Band gaps of crystals that contain fluorine

The following table holds calculated values. It gives the band gaps for 19 crystals that contain fluorine. The calculations used PBEsol in SIESTA. The geometries come from an earlier relaxation with r2SCAN, a separate method. The mean atomic mass is not a result of the calculations. It follows from the formula of each crystal.

```
crystal            structure  mean atomic mass (u)  band gap (eV)
NiAuF6                   P-3                  46.2            0.0
VMnCuF6               P4_2nm                  31.5            0.0
KCdF3       cubic perovskite                  41.7            3.0
YOF                   P4/nmm                  41.3            5.0
LiVMnF6               P4_2nm                  25.2            0.0
KMgF3       cubic perovskite                  24.1            7.2
BaZnF4                Cmc2_1                  46.5            4.9
NiAuF6                    P3                  46.2            0.0
In2CdF4               I4/mmm                  59.7            2.4
Li2SnF6                 P321                  27.4            5.3
La2Y2N3F3                 Pm                  55.5            1.2
Li2GeF6                 P321                  22.3            6.4
NaVMnF6               P4_2nm                  27.0            0.0
La2In2N3F3                Pm                  60.6            1.4
Li2PbF6                 P321                  37.2            3.3
Cs2PtH3F3               Fmm2                  57.9            2.4
La2Sc2N3F3                Pm                  46.7            1.4
In2NiF4               I4/mmm                  52.0            0.4
La2Lu2N3F3                Pm                  72.7            1.2
```

In this table, the band gap and the mean atomic mass show no clear relation.